### Crystals that contain cadmium: Poisson's ratio and bulk modulus

We calculate the Poisson's ratio and bulk modulus of 15 crystals that contain cadmium with SevenNet-0 in SevenNet 0.13.0, and the following table reports the results. The column of mean atomic masses follows from the formulas and owes nothing to the calculations.

```
crystal       structure  mean atomic mass (u)  Poisson's ratio  bulk modulus (GPa)
Mg2CdCu         Heusler                    56           0.4196                  62
ZnCd3O4           P-43m                    58           0.3936                 102
In2Cd3GeO8           Cm                    55           0.3856                 110
Cd2TeSe            P3m1                   108           0.3829                  36
Cd5S4O            I-4m2                    71           0.3801                  58
Cd3HgSeS3          P3m1                    89           0.3710                  48
MgCd4HgS6            Cm                    72           0.3671                  52
CdPbSeS             R3m                   108           0.3665                  57
MgCd4HgSe3S3         Cm                    84           0.3603                  47
ZnBe2Cd2Te5         R3m                    95           0.3593                  44
Li2InCd         Heusler                    60           0.3508                  28
Mg3CdTe2S2         Cmm2                    63           0.3493                  41
Mg3Zn2CdO6           Pm                    34           0.3470                 113
Mg3CdO4              Cm                    31           0.3463                 106
MgZn6CdS8         P-42m                    49           0.3210                  66
```

For the bulk modulus, Mg3Zn2CdO6 marks the upper end of the table at 113 GPa, and Li2InCd marks the lower end at 28 GPa. On the whole, the bulk modulus falls as the mean atomic mass rises, although the trend admits exceptions.

Compare CdPbSeS with Li2InCd. The mean atomic mass of CdPbSeS is higher (108 u against 60 u), while its bulk modulus is higher (57 GPa against 28 GPa). Consider Mg2CdCu and In2Cd3GeO8. Their mean atomic mass nearly coincides at 56 u and 55 u, while the bulk modulus takes the distinct values 62 GPa and 110 GPa. A mean bulk modulus of 98 GPa characterizes the 5 crystals that contain oxygen, compared with 48 GPa for the others.